Calculated density of states near the Fermi level and work function of films with (11-20) faces

For 14 films with (11-20) faces, the density of states near the Fermi level and work function were calculated with LDA. The calculations were run in SIESTA 5.4.2, and the results are collected in the table below. Structural relaxation preceded these calculations and was done with PBE.

```
crystal               crystal structure                    film  DOS within 0.2 eV of the Fermi level (states/eV per atom)  work function (eV)
Al7Cu(11-20)                       R-3m                   5.7 Å                                                        0.5                4.15
Nb2C(11-20)                   CdI2 type                   4.7 Å                                                        0.9                3.34
CoPdSeO(11-20)                      R3m                   9.5 Å                                                        0.7                5.25
TaNbN2(11-20)                     P-6m2                   7.4 Å                                                        0.5                4.10
NbN(11-20)                      WC type                  11.8 Å                                                        0.4                3.92
SiGe2Pb(11-20)                     P3m1                  10.6 Å                                                        0.3                4.30
FePd(11-20)                        R-3m                   9.5 Å                                                        0.9                4.45
IrRuSi4(11-20)                     R-3m                   8.0 Å                                                        0.6                4.92
Nb2CO(11-20)                      P-6m2                   9.0 Å                                                        0.6                3.96
Ni2Cu(11-20)                  CdI2 type                   6.3 Å                                                        1.6                4.49
ZrHfC2(11-20)                      R-3m                   9.9 Å                                                        0.3                3.34
CoNi2PdSi6Ge2(11-20)                  –  8 Å, Pd at the surface                                                        0.3                4.81
AgW2(11-20)                   CdI2 type                  11.6 Å                                                        0.8                4.98
ZrMoN2(11-20)                     P-6m2                   9.0 Å                                                        0.7                3.65
```

There is no discernible relation between the work function and the density of states near the Fermi level in these data.